**Band gap, electron affinity and mean nearest-neighbour distance of films with (001) faces that contain oxygen**

For 16 films with (001) faces that contain oxygen, the band gap, electron affinity and mean nearest-neighbour distance were obtained from PBEsol calculations carried out with Quantum ESPRESSO, and the results are collected in the following table.

| crystal | crystal structure | film | band gap (eV) | electron affinity (eV) | mean nearest-neighbour distance (Å) |
|---|---|---|---|---|---|
| Bi2O3(001) | Pccn | 5.6 Å | 1.55 | 4.963 | 2.11 |
| KSbO2(001) | C2/c | 4.6 Å | 2.26 | 2.282 | 2.11 |
| ZrSO(001) | P2_13 | 5.7 Å | 2.27 | 3.213 | 2.11 |
| Hf2N2O(001) | C2/c | 9.6 Å | 0.72 | 1.934 | 2.02 |
| YTaO4(001) | P2_1 | 10.6 Å | 2.56 | 1.031 | 2.02 |
| SrMgO2(001) | Pnma | 5.4 Å | 2.69 | 2.831 | 2.02 |
| ZrO2(001) | P4_2/mnm | 4.8 Å | 2.56 | 2.139 | 2.00 |
| LiGaO2(001) | I4_1/amd | 10.7 Å | 1.57 | 4.044 | 1.97 |
| HfTiO4(001) | P2_1 | 5.0 Å | 2.62 | 2.018 | 1.94 |
| ZrTiO4(001) | P2/c | 10.2 Å | 2.33 | 3.825 | 1.93 |
| SrWO4(001) | I4_1/a | 11.8 Å | 4.29 | 2.937 | 1.92 |
| KTcO4(001) | I4_1/a | 9.4 Å | 3.43 | 4.241 | 1.89 |
| TiO2(001) | C2/m | 12.5 Å | 2.55 | 4.411 | 1.85 |
| Al2O3(001) | C2/m | 21.9 Å | 2.87 | 3.756 | 1.78 |
| PbSO3(001) | Pnma | 10.2 Å | 3.44 | 2.604 | 1.74 |
| BeO(001) | P4_2/mnm | 8.1 Å | 5.46 | 1.596 | 1.58 |

A larger mean nearest-neighbour distance is usually accompanied by a smaller band gap in this table. Not every pair follows the trend. SrMgO2(001), whose mean nearest-neighbour distance is larger than that of ZrTiO4(001) (2.02 Å versus 1.93 Å), has a band gap of 2.69 eV, which is larger than the 2.33 eV found for ZrTiO4(001). A similar mean nearest-neighbour distance does not imply a similar band gap: ZrTiO4(001) and SrWO4(001) have mean nearest-neighbour distances of 1.93 Å and 1.92 Å but band gaps of 2.33 eV and 4.29 eV.